Calculated mean nearest-neighbour distance, bulk modulus and Young's modulus of crystals of three elements

The 11 crystals of three elements below are listed with their mean nearest-neighbour distance, bulk modulus and Young's modulus, computed by MACE-MPA-0+D3(BJ) in MACE 0.3.16. The column of mean atomic mass is obtained directly from the composition.

| crystal | structure | mean nearest-neighbour distance (Å) | mean atomic mass (u) | bulk modulus (GPa) | Young's modulus (GPa) |
|---|---|---|---|---|---|
| RbK5Br6 | C2/m | 3.2664 | 63 | 17.2 | 20.93 |
| Ga3Te2Se | Cm | 2.5115 | 91 | 25.1 | 35.98 |
| Sb2Se2S | Pnma | 2.6338 | 87 | 25.7 | 32.34 |
| Ca3MgSi2 | Pn-3m | 2.9785 | 33 | 43.7 | 58.63 |
| CaSn3Se4 | Pm-3m | 2.9792 | 89 | 54.0 | 54.46 |
| MnReS4 | P-1 | 2.2863 | 62 | 57.6 | 71.19 |
| SrCa2S3 | P-3m1 | 2.8639 | 44 | 58.7 | 96.01 |
| ZrIN | Pmmn | 2.4197 | 77 | 62.1 | 81.87 |
| LuY3O6 | R3 | 2.2128 | 54 | 143.9 | 168.57 |
| Y2InN3 | C2/m | 2.3927 | 56 | 160.4 | 243.42 |
| Hf3TiO8 | P-43m | 2.0014 | 59 | 231.0 | 106.91 |

A higher Young's modulus mostly goes with a higher bulk modulus in these crystals. An exception is Ga3Te2Se: its Young's modulus is higher than that of Sb2Se2S (35.98 GPa against 32.34 GPa), yet its bulk modulus is lower (25.1 GPa against 25.7 GPa). Extremes of bulk modulus: maximum 231.0 GPa (Hf3TiO8), minimum 17.2 GPa (RbK5Br6).